Let us work through a set of 8 crystals that contain palladium. Their density and mean nearest-neighbour distance were calculated with GPAW at the PBEsol level and are listed below. One column is different: the mean atomic mass is simply taken from the formula of each crystal.

| crystal | structure | density (g/cm³) | mean atomic mass (u) | mean nearest-neighbour distance (Å) |
|---|---|---|---|---|
| CsRbPdBrCl5 | Imm2 | 3.788 | 64.66 | 2.61 |
| Y2InPdPb4 | P4/mmm | 10.405 | 153.48 | 3.18 |
| Cu3Pd | P4/mmm | 10.014 | 74.26 | 2.59 |
| PdAsS | P2_13 | 6.790 | 71.13 | 2.36 |
| CoPdRuSi6 | I4mm | 5.587 | 48.33 | 2.37 |
| PdS | P4_2/m | 6.792 | 69.24 | 2.32 |
| Na2PdAs2 | Cmcm | 4.517 | 60.45 | 2.70 |
| Cu2PdSn | P-6m2 | 8.886 | 88.06 | 2.48 |

Now compare mean atomic mass with density. On the whole, the crystals with a higher mean atomic mass are also the ones whose density is higher. A departure from this is found for CsRbPdBrCl5 and CoPdRuSi6. Although the mean atomic mass of CsRbPdBrCl5 is higher (64.66 u versus 48.33 u), its density is lower (3.788 g/cm³ versus 5.587 g/cm³). With a volume per atom of 28.35 Å³ against 14.36 Å³ for CoPdRuSi6, the roomier structure of CsRbPdBrCl5 makes it the less dense crystal, even though its atoms are heavier.